# Maximum zone-centre phonon frequency without LO shift and c-axis product of resistivity and mean free path of crystals of two elements

The table lists the maximum zone-centre phonon frequency without LO shift and c-axis product of resistivity and mean free path of 9 crystals of two elements, calculated with PBEsol in GPAW.

```
crystal           max. phonon at Γ, no LO shift (cm⁻¹)  c-axis product of resistivity and mean free path (×10⁻¹⁶ Ω m²)
TaMo2 (P-3m1)                                      233                                                            6.89
LaHg2 (P6/mmm)                                     119                                                            7.66
TaW2 (P-3m1)                                       194                                                            8.44
InAu2 (I4/mmm)                                     150                                                           10.41
AuPd (R-3m)                                        200                                                           12.68
Al2Ir (P4/mmm)                                     380                                                           15.94
AlCo (CsCl type)                                   342                                                           17.27
V2Al (I4/mmm)                                      354                                                           36.83
TaAl3 (I4/mmm)                                     360                                                           40.67
```

Where the c-axis product of resistivity and mean free path is larger, the maximum zone-centre phonon frequency without LO shift tends to be higher too. The trend fails for InAu2 against TaMo2. With the larger c-axis product of resistivity and mean free path (10.41 ×10⁻¹⁶ Ω m² against 6.89 ×10⁻¹⁶ Ω m²), InAu2 has the lower maximum zone-centre phonon frequency without LO shift (150 cm⁻¹ against 233 cm⁻¹). The largest c-axis product of resistivity and mean free path belongs to TaAl3 (40.67 ×10⁻¹⁶ Ω m²), the smallest to TaMo2 (6.89 ×10⁻¹⁶ Ω m²).